Shear modulus, elastic constant C44 and elastic constant C33 for crystals that contain scandium

Covered here: 9 crystals that contain scandium, each with its shear modulus, elastic constant C44 and elastic constant C33 as calculated by SevenNet-0 in SevenNet.

```
crystal,structure,shear modulus (GPa),C44 (GPa),C33 (GPa)
ScAlN2,R-3m,107.72,114.85,500.33
ScHf2C3,P-3m1,135.66,150.97,383.56
ScInN2,P4/mmm,91.72,91.79,299.02
LuSc2AlO6,R3,81.11,85.35,257.37
Mg4ScAlO7,P6_3/mmc,56.81,51.02,237.14
ScAl2RuO6,R3,70.82,73.10,214.21
ScGaAu2Se4,P-3m1,10.78,2.54,212.82
ScGaInAs3,P3m1,16.03,15.42,85.93
LiScF4,R-3m,25.25,34.71,72.65
```

- Sorting by elastic constant C33 shows a tendency: the higher the elastic constant C33, the higher the elastic constant C44, with some departures.
- ScGaAu2Se4 and LiScF4 run against this tendency: ScGaAu2Se4 has the higher elastic constant C33 of the two (212.82 GPa against 72.65 GPa), yet its elastic constant C44 is lower (2.54 GPa against 34.71 GPa).
- At 500.33 GPa, the elastic constant C33 of ScAlN2 is the highest listed. LiScF4 sits at the other end with 72.65 GPa.